The following values of volume per atom, formation energy and density were calculated for 10 crystals that contain titanium with r2SCAN+SOC, using the unnamed plane-wave code. The mean atomic mass is not a calculated result but follows from the formula.

<table>
<tr><th>crystal</th><th>structure</th><th>volume per atom (Å³)</th><th>mean atomic mass (u)</th><th>formation energy (eV/atom)</th><th>density (g/cm³)</th></tr>
<tr><td>Ti4Al3</td><td>P6/mmm</td><td>16.17</td><td>38.92</td><td>-0.409</td><td>4.0</td></tr>
<tr><td>Ti3C2</td><td>P-3m1</td><td>12.07</td><td>33.52</td><td>-0.903</td><td>4.6</td></tr>
<tr><td>Ti3VC4</td><td>I4/mmm</td><td>9.79</td><td>30.32</td><td>-0.928</td><td>5.1</td></tr>
<tr><td>Ti2V2Si4As3P</td><td>I4mm</td><td>14.71</td><td>47.14</td><td>-0.562</td><td>5.3</td></tr>
<tr><td>ZrTiC2</td><td>P-3m1</td><td>11.62</td><td>40.78</td><td>-0.988</td><td>5.8</td></tr>
<tr><td>TiIn2</td><td>I4/mmm</td><td>21.07</td><td>92.50</td><td>-0.061</td><td>7.3</td></tr>
<tr><td>Zr4Ti4Ag3Hg</td><td>I4mm</td><td>19.35</td><td>90.05</td><td>-0.093</td><td>7.7</td></tr>
<tr><td>TiAl2Ru3</td><td>P4/mmm</td><td>13.67</td><td>67.51</td><td>-0.789</td><td>8.2</td></tr>
<tr><td>Ti2TaGe6</td><td>C222</td><td>15.82</td><td>79.16</td><td>-0.337</td><td>8.3</td></tr>
<tr><td>ZrTiW2N2</td><td>Amm2</td><td>13.15</td><td>89.13</td><td>-0.711</td><td>11.3</td></tr>
</table>

ZrTiW2N2 shows the highest density, 11.3 g/cm³, while Ti4Al3 shows the lowest density, 4.0 g/cm³. Crystals with a higher mean atomic mass tend to have a higher density.

The tendency does not hold for TiIn2 and Ti2TaGe6. The mean atomic mass of TiIn2 is higher, 92.50 u against 79.16 u, but its density, 7.3 g/cm³, is lower than that of Ti2TaGe6, 8.3 g/cm³. The volume per atom of TiIn2 is 21.07 Å³, against 15.82 Å³ for Ti2TaGe6. This is why TiIn2 is less dense than Ti2TaGe6 even though its mean atomic mass is higher. Zr4Ti4Ag3Hg and ZrTiW2N2 have nearly the same mean atomic mass (90.05 u and 89.13 u), but their density differs clearly: 7.7 g/cm³ against 11.3 g/cm³.